Computed density and transverse speed of sound for crystals of three elements

The table below lists the density and transverse speed of sound of 20 crystals of three elements, all calculated with PET-MAD-S 1.6 in UPET.

```
crystal    structure  density (g/cm³)  transverse speed of sound (km/s)
InCuTe2         R-3m              7.3                             1.613
SnPb6Te7        R-3m              7.7                             1.627
CsNaCl2         Cmcm              3.1                             1.814
ZnSnSe2         R-3m              6.3                             1.910
CaSn3Te4       Pm-3m              5.8                             1.954
HfWSe4            Pc              8.5                             2.064
Zn2TeS          P3m1              5.0                             2.365
Al4GaSb5         I-4              4.4                             2.437
HfNb2N3         C2/m             10.2                             3.402
YSc2As3       P4/mmm              5.1                             3.442
Zr4Si3Ge5         Cm              6.3                             3.460
Al4RuOs       Pmc2_1              7.9                             3.600
Ta2VC3          Immm             11.9                             3.657
TaMoN2          Pnnm             12.2                             3.800
NaMgF3          Pnma              3.1                             3.858
TaMo5N6         C2/m             10.2                             3.940
Al2NiRu      Heusler              7.1                             3.941
MgGeN2           R3m              4.3                             4.347
V2PC          P4/mmm              5.2                             4.422
Sc2AlN3        P-3m1              4.3                             6.183
```

A similar transverse speed of sound does not guarantee a similar density. For HfNb2N3 the values are 3.402 km/s and 10.2 g/cm³, for YSc2As3 they are 3.442 km/s and 5.1 g/cm³. In this table, transverse speed of sound and density show no clear relation to each other.